**Table of maximum atomic spin moment and gap between filled and empty levels for point defects in crystals that contain oxygen**

Calculated with HSE06 in the unnamed code: maximum atomic spin moment and gap between filled and empty levels for 13 point defects in crystals that contain oxygen. Structures were relaxed beforehand with r2SCAN.

| crystal | crystal structure | defect | max. spin moment of an atom (μB) | gap between filled and empty levels (eV) |
|---|---|---|---|---|
| TaNb2VO10 | Amm2 | 25% Ti | 0.276 | 0.9 |
| CrPb2O5 | C2/m | Cr-on-Pb antisite (5-fold site), cell of 32 atoms | 2.388 | 2.0 |
| CaTiGeO5 | C2/c | Ta-doped, cell of 32 atoms | 0.536 | 0.9 |
| MgCo2O4 | spinel | Co vacancy, cell of 27 atoms | 0.357 | 0.5 |
| ZrHf2TiO8 | I-4 | Ti vacancy, cell of 47 atoms | 0.785 | 2.0 |
| GeBi2O5 | Cmc2_1 | F interstitial, cell of 33 atoms | 0.299 | 1.0 |
| SiGe3O8 | C2/m | Si vacancy, cell of 47 atoms | 0.717 | 1.6 |
| Cs3NbO8 | I-42m | Cs vacancy (8-fold site), cell of 47 atoms | 0.100 | 0.0 |
| NaMgBO3 | C2/c | B vacancy, cell of 35 atoms | 0.913 | 2.0 |
| SnO2 | P4_2/mnm | Mn-doped, cell of 24 atoms | 2.841 | 2.5 |
| Mg2HfGeO6 | R3 | Ga-doped, cell of 40 atoms | 0.141 | 0.2 |
| Ni2SiO4 | spinel | S-doped, cell of 28 atoms | 1.756 | 3.1 |
| MgZnO2 | P3m1 | N-doped, cell of 36 atoms | 0.550 | 2.1 |

Crystals with a larger gap between filled and empty levels mostly have a larger maximum atomic spin moment, with some exceptions. One exception: the gap between filled and empty levels of N-doped MgZnO2 is larger than that of the Cr-on-Pb antisite in CrPb2O5, 2.1 eV against 2.0 eV, yet its maximum atomic spin moment, 0.550 μB, is smaller than 2.388 μB.